Below are PET-OMat-S results for 11 crystals of space group I-42d. The calculations were run in UPET 0.3.1 and give the density, formation energy and mean nearest-neighbour distance of each crystal.

\begin{tabular}{lrrr}
\hline
crystal & density (g/cm³) & formation energy (eV/atom) & mean nearest-neighbour distance (Å) \\
\hline
AlGaBi2 & 6.324 & 0.0771 & 2.7990 \\
SiGe2Sn & 4.753 & 0.0453 & 2.4958 \\
MgGeAs2 & 4.003 & -0.2578 & 2.5158 \\
MnCdTe2 & 5.163 & -0.2932 & 2.7745 \\
Ga2AsP & 4.575 & -0.3726 & 2.4150 \\
MgZnTe2 & 4.470 & -0.6687 & 2.7193 \\
MgHgSe2 & 5.522 & -0.7105 & 2.6273 \\
Si2GeN4 & 4.231 & -0.7310 & 1.7689 \\
TiSi2N4 & 3.546 & -1.0885 & 1.7855 \\
ZrSi2N4 & 4.500 & -1.1690 & 1.7993 \\
HfSi2N4 & 6.526 & -1.2022 & 1.7946 \\
\hline
\end{tabular}

- The mean nearest-neighbour distance generally increases with the formation energy. This holds for most, though not necessarily all, of the crystals.
- SiGe2Sn and MgZnTe2 run against this trend. SiGe2Sn has the higher formation energy (0.0453 eV/atom against -0.6687 eV/atom). Yet its mean nearest-neighbour distance is smaller, at 2.4958 Å against 2.7193 Å.
- The tendency also fails for Ga2AsP compared with MgHgSe2. The formation energy is -0.3726 eV/atom for Ga2AsP and -0.7105 eV/atom for MgHgSe2, so Ga2AsP has the higher formation energy. The mean nearest-neighbour distance is 2.4150 Å for Ga2AsP and 2.6273 Å for MgHgSe2, so that of Ga2AsP is smaller.
- Along TiSi2N4 1.7855 Å, ZrSi2N4 1.7993 Å, HfSi2N4 1.7946 Å, the mean nearest-neighbour distance goes up at some steps and down at others. Only one element changes, moving down a single group.